Values of net spin moment per atom and degree of spin polarisation near the Fermi level for crystals of three elements

Calculations with LDA, performed in GPAW, provide the net spin moment per atom and degree of spin polarisation near the Fermi level of the 12 crystals of three elements shown below. The geometries come from an earlier relaxation with PBE.

| crystal | net moment per atom (μB) | degree of spin polarisation (%) |
|---|---|---|
| TiAl4Mo (F222) | 0.065 | 1.2 |
| Zr3VN4 (Cmmm) | 0.104 | 3.6 |
| CoCu6Pt (P-6m2) | 0.189 | 63.7 |
| Co5Si3Ge2 (P4/mmm) | 0.201 | 19.4 |
| LaCrGe3 (P6_3/mmc) | 0.251 | 48.9 |
| Co4GePb (P-6m2) | 0.450 | 56.8 |
| CrMoN2 (P4/mmm) | 0.502 | 13.5 |
| MgCo4Ge (P-6m2) | 0.602 | 59.5 |
| HfCrN2 (P4/mmm) | 0.698 | 15.8 |
| ZrCrN2 (P4/mmm) | 0.707 | 21.7 |
| Co3Ir2Ru (P3m1) | 0.762 | 6.3 |
| MnNiGe (P6_3/mmc) | 0.891 | 14.8 |

Values of the degree of spin polarisation near the Fermi level extend from 63.7 % in the case of CoCu6Pt to 1.2 % in the case of TiAl4Mo. Within this set, the degree of spin polarisation near the Fermi level does not follow the net spin moment per atom in any recognizable way. Taken as a group, the 5 crystals that contain cobalt average 41.1 % in degree of spin polarisation near the Fermi level. The others average 17.1 %.